Calculated formation energy, volume per atom and density for crystals of space group P4/mmm

For this part of the report we calculated the formation energy, volume per atom and density of 11 crystals of space group P4/mmm using MACE-MPA-0 in MACE, and the results are collected in the table. Unlike the other columns, the mean atomic mass is taken from the formula and not from the calculations.

```
crystal     formation energy (eV/atom)  volume per atom (Å³)  mean atomic mass (u)  density (g/cm³)
LaPb2Bi                        −0.5015                31.099                   191           10.175
GeSnPb2Se4                     −0.4068                27.929                   115            6.849
BaMgSn2O6                      −1.9595                13.748                    50            5.979
KSrNb2O6                       −2.7938                13.481                    41            5.032
Ti2SnPb3O9                     −2.1229                13.034                    65            8.324
Ce3HfO8                        −3.5952                12.873                    61            7.813
NbCrSiC                         0.1480                12.459                    46            6.164
SrZrTi2O6                      −2.9283                11.823                    37            5.205
Hf3TiO8                        −3.4594                10.539                    59            9.340
GeSiC2                          0.8984                 9.826                    31            5.270
CoNiB2                         −0.1010                 7.668                    35            7.538
```

The highest density we found belongs to LaPb2Bi, at 10.175 g/cm³. The lowest belongs to KSrNb2O6, at 5.032 g/cm³. Crystals with a higher density mostly also have a higher mean atomic mass. Hf3TiO8 and GeSnPb2Se4 depart from this pattern. The density is higher for Hf3TiO8 (9.340 g/cm³) than for GeSnPb2Se4 (6.849 g/cm³), yet the mean atomic mass of Hf3TiO8, at 59 u, is lower than the 115 u found for GeSnPb2Se4. Even though the atoms of GeSnPb2Se4 are heavier, GeSnPb2Se4 is less dense than Hf3TiO8. This is because each atom takes up more room, 27.929 Å³ against 10.539 Å³, and density is mean atomic mass divided by volume per atom. CoNiB2 compared with BaMgSn2O6 does not follow the tendency either. With 7.538 g/cm³ against 5.979 g/cm³, CoNiB2 has the higher density, yet CoNiB2 has a mean atomic mass of 35 u, which is lower than the 50 u we got for BaMgSn2O6. The lower density of BaMgSn2O6 comes from the extra space its atoms need. Its volume per atom is 13.748 Å³, while that of CoNiB2 is 7.668 Å³. This outweighs the heavier atoms of BaMgSn2O6.